**Volume per atom and density of crystals of space group F-43m**

The following table holds calculated values. It gives the volume per atom and density for 7 crystals of space group F-43m. The calculations used PBE in VASP. The mean atomic mass is fixed by the composition. It was not calculated.

| crystal | volume per atom (Å³) | mean atomic mass (u) | density (g/cm³) |
|---|---|---|---|
| Hf4Cl3 | 34.61 | 117 | 5.62 |
| PdRu5Si | 22.76 | 91 | 6.67 |
| TaSi2 | 17.25 | 79 | 7.61 |
| Sb3S5 | 36.94 | 66 | 2.95 |
| Ti2Ge | 32.10 | 56 | 2.90 |
| RbHfC4 | 12.45 | 52 | 6.93 |
| MoH2 | 6.83 | 33 | 7.94 |

- MoH2 has the highest density in the table, at 7.94 g/cm³. Ti2Ge has the lowest, at 2.90 g/cm³.
- Crystals with a larger volume per atom mostly have a lower density.
- Hf4Cl3 and Ti2Ge go against this tendency. The volume per atom of Hf4Cl3 is larger, at 34.61 Å³ against 32.10 Å³. Yet its density is higher, at 5.62 g/cm³ against 2.90 g/cm³.
- Hf4Cl3 is denser than Ti2Ge, although its volume per atom is larger. The reason is the atomic mass. The mean atomic mass of Hf4Cl3 is 117 u, against 56 u for Ti2Ge. Since density is mean atomic mass over volume per atom, this explains the difference.